## Crystals that contain germanium: formation energy and net spin moment per atom

The table below gives the formation energy and net spin moment per atom of 7 crystals that contain germanium, calculated with LDA in VASP 6.6.1.

```
crystal        structure  formation energy (eV/atom)  net moment per atom (μB)
Fe3Ge         Cu3Au type                      -0.128                     1.445
GeFe2O4           spinel                      -1.490                     1.143
MnAgPtGe           F-43m                       0.066                     0.983
La4Mn3Co5Ge4         R3m                      -0.331                     0.371
Ga2FeMoGe2         P-4m2                      -0.075                     0.334
In2CuGeO6          P-6m2                      -1.593                     0.104
Co7Si2Ge2           P3m1                      -0.328                     0.061
```

In the table, MnAgPtGe has the highest formation energy and In2CuGeO6 the lowest formation energy, with values of 0.066 eV/atom and -1.593 eV/atom respectively. There is no evident connection between the net spin moment per atom and the formation energy among these crystals.